### Table of bulk modulus, density of states near the Fermi level, maximum zone-centre phonon frequency without LO shift and density for crystals that contain tin

This entry holds the bulk modulus, density of states near the Fermi level, maximum zone-centre phonon frequency without LO shift and density of 6 crystals that contain tin, as calculated with LDA in SIESTA.

| crystal | bulk modulus (GPa) | DOS within 0.2 eV of the Fermi level (states/eV per atom) | max. phonon at Γ, no LO shift (cm⁻¹) | density (g/cm³) |
|---|---|---|---|---|
| SnAs (rock salt) | 74.5 | 0.33 | 95 | 6.897 |
| TaSnSe4 (P2/m) | 45.2 | 0.44 | 220 | 7.133 |
| TiSnSe2S2 (P2/m) | 49.9 | 0.28 | 338 | 5.026 |
| HgSnS2 (R-3m) | 77.2 | 0.27 | 215 | 7.433 |
| SnP (rock salt) | 82.6 | 0.32 | 138 | 5.952 |
| CuAg2Sn (Pmm2) | 120.7 | 0.26 | 200 | 10.026 |

Of all entries, TaSnSe4 shows the highest density of states near the Fermi level (0.44 states/eV per atom) and CuAg2Sn the lowest (0.26 states/eV per atom). Broadly, a higher density of states near the Fermi level comes with a lower bulk modulus in this table, although the pattern is not strict. SnAs and TiSnSe2S2 go against this tendency. SnAs has the higher density of states near the Fermi level (0.33 states/eV per atom against 0.28 states/eV per atom), yet its bulk modulus is higher (74.5 GPa against 49.9 GPa).